## Calculated band gap and net spin moment per atom of single layers that contain iodine

The table below lists the band gap and net spin moment per atom of 6 single layers that contain iodine, as calculated with PBE+D3(BJ) in GPAW.

```
crystal  band gap (eV)  net moment per atom (μB)
Ce2TeI2           0.00                       0.4
Ni2CuI6           0.00                       0.4
Ni3CuI8           0.00                       0.5
NiICl             0.19                       0.7
NiI2              0.30                       0.7
CrI3              1.28                       0.8
```

The band gap and the net spin moment per atom are seen to rise together in most cases, so that crystals with a larger band gap tend to show a larger net spin moment per atom.